Table of band gaps for crystals of four elements

GPAW was used with HSE06@PBE to calculate band gaps. The calculations cover 17 crystals of four elements. The table below gives the results. The crystal structures were relaxed beforehand with PBE. The mean atomic mass is fixed by the composition. The calculations play no part in it.

| crystal | structure | mean atomic mass (u) | band gap (eV) |
|---|---|---|---|
| SrCaZr2O6 | P4/mmm | 40.61 | 5.18 |
| LuAl2GaO6 | Cm | 39.47 | 5.04 |
| MgAlInO4 | Imma | 32.87 | 4.08 |
| YGa2InO6 | R3 | 43.92 | 3.67 |
| Ca2TaAlO6 | P4/mmm | 38.41 | 3.53 |
| ZrSi2GeO8 | Pm | 29.00 | 3.47 |
| MgZnIn4O8 | F-43m | 48.35 | 2.97 |
| ZrSi2GeO8 | I-4m2 | 29.00 | 2.81 |
| MgCdSeS | Pmm2 | 61.94 | 2.41 |
| ZrAsPS6 | Pm | 43.28 | 2.21 |
| Al6Ga2As7P | Cm | 53.55 | 2.13 |
| Cd4SiSnO8 | F-43m | 51.74 | 1.92 |
| MgZn2CdTe4 | Pmm2 | 97.23 | 1.87 |
| MgZn4Cd3Se8 | P3m1 | 78.43 | 1.74 |
| Cd12Te2Se9S | Cm | 97.79 | 1.29 |
| Al2Ga2Sb3As | Amm2 | 79.20 | 0.83 |
| GeSn2Te2Se | P3m1 | 107.37 | 0.55 |

Of all crystals in the table, SrCaZr2O6 has the largest band gap, with 5.18 eV. GeSn2Te2Se has the smallest, with 0.55 eV. Crystals with a larger band gap mostly have a lower mean atomic mass. The tendency does not hold for every pair. For SrCaZr2O6, the band gap is larger than for ZrSi2GeO8 (Pm) (5.18 eV and 3.47 eV), but the mean atomic mass is higher (40.61 u and 29.00 u). Averaged over the 9 crystals that contain oxygen, the band gap is 3.63 eV. Averaged over the others, it is 1.63 eV.